The table lists shear modulus, effective hole mass, longitudinal speed of sound and Poisson's ratio for 12 crystals of space group P2_1/c, calculated with PBEsol in VASP.

```json
[
  {"crystal": "KAuO2", "shear modulus (GPa)": 24.0, "hole mass (mₑ)": 1.367, "longitudinal speed of sound (km/s)": 3.7, "Poisson's ratio": 0.33},
  {"crystal": "HfO2", "shear modulus (GPa)": 104.8, "hole mass (mₑ)": 2.551, "longitudinal speed of sound (km/s)": 5.8, "Poisson's ratio": 0.28},
  {"crystal": "HfGeO4", "shear modulus (GPa)": 112.5, "hole mass (mₑ)": 1.804, "longitudinal speed of sound (km/s)": 6.8, "Poisson's ratio": 0.29},
  {"crystal": "ZnCdSe4", "shear modulus (GPa)": 24.2, "hole mass (mₑ)": 0.359, "longitudinal speed of sound (km/s)": 3.9, "Poisson's ratio": 0.33},
  {"crystal": "Ca2ZrSnS6", "shear modulus (GPa)": 32.5, "hole mass (mₑ)": 0.556, "longitudinal speed of sound (km/s)": 5.5, "Poisson's ratio": 0.29},
  {"crystal": "RbInBr4", "shear modulus (GPa)": 6.7, "hole mass (mₑ)": 2.549, "longitudinal speed of sound (km/s)": 2.4, "Poisson's ratio": 0.32},
  {"crystal": "KAgO2", "shear modulus (GPa)": 27.9, "hole mass (mₑ)": 1.465, "longitudinal speed of sound (km/s)": 4.5, "Poisson's ratio": 0.31},
  {"crystal": "SrMgO4", "shear modulus (GPa)": 48.4, "hole mass (mₑ)": 2.514, "longitudinal speed of sound (km/s)": 6.4, "Poisson's ratio": 0.30},
  {"crystal": "CaMgO4", "shear modulus (GPa)": 42.7, "hole mass (mₑ)": 1.931, "longitudinal speed of sound (km/s)": 7.3, "Poisson's ratio": 0.33},
  {"crystal": "BaZrAl2O6", "shear modulus (GPa)": 68.2, "hole mass (mₑ)": 1.410, "longitudinal speed of sound (km/s)": 6.9, "Poisson's ratio": 0.27},
  {"crystal": "LiZnN", "shear modulus (GPa)": 45.8, "hole mass (mₑ)": 0.218, "longitudinal speed of sound (km/s)": 5.7, "Poisson's ratio": 0.25},
  {"crystal": "RbTlBr4", "shear modulus (GPa)": 5.0, "hole mass (mₑ)": 1.573, "longitudinal speed of sound (km/s)": 2.1, "Poisson's ratio": 0.34}
]
```

Of all entries, RbTlBr4 has the highest Poisson's ratio, 0.34, and LiZnN the lowest, 0.25. Shear modulus and Poisson's ratio tend to move in opposite directions in this table. HfGeO4 and LiZnN deviate from this tendency. HfGeO4 has the higher shear modulus of the two (112.5 GPa against 45.8 GPa), yet its Poisson's ratio is higher than that of LiZnN (0.29 against 0.25).